## Maximum atomic spin moment and density of states near the Fermi level across films that contain silicon

So we have 11 films that contain silicon. For each, the table shows the maximum atomic spin moment and density of states near the Fermi level, calculated with r2SCAN+rVV10. The code was VASP. The geometries here were relaxed with PBEsol first. These calculations used them as they were.

```
crystal          crystal structure                    film  max. spin moment of an atom (μB)  DOS within 0.2 eV of the Fermi level (states/eV per atom)
LaMnSi2(001)                  Cmcm                   8.0 Å                              3.37                                                      0.536
MnCdCoSi(110)                 P4mm                   3.9 Å                              3.78                                                      0.811
VW2Si6(010)                   Immm                   3.9 Å                              1.42                                                      0.960
MnSi(001)                    P2_13                   8.9 Å                              3.21                                                      0.564
Fe3RuSi4(001)                    –  9 Å, Ru at the surface                              1.62                                                      0.624
Co3Si2(11-20)                P-6m2                   5.6 Å                              1.20                                                      0.708
CoNiSi2(110)                  Pmm2                   6.5 Å                              0.76                                                      0.486
FePdSi4(11-20)                R-3m                   3.8 Å                              1.62                                                      0.428
CaMnSi(100)                 P4/nmm                   9.7 Å                              3.03                                                      0.618
TiTaSiGe(11-20)                  –  7 Å, Ge at the surface                              0.55                                                      0.591
TiVSi2(100)                      –   7 Å, V at the surface                              1.87                                                      0.832
```

Compare the maximum atomic spin moment with the density of states near the Fermi level. There's no clear pattern in this table. The density of states near the Fermi level runs from 0.428 states/eV per atom for FePdSi4(11-20) up to 0.960 states/eV per atom for VW2Si6(010).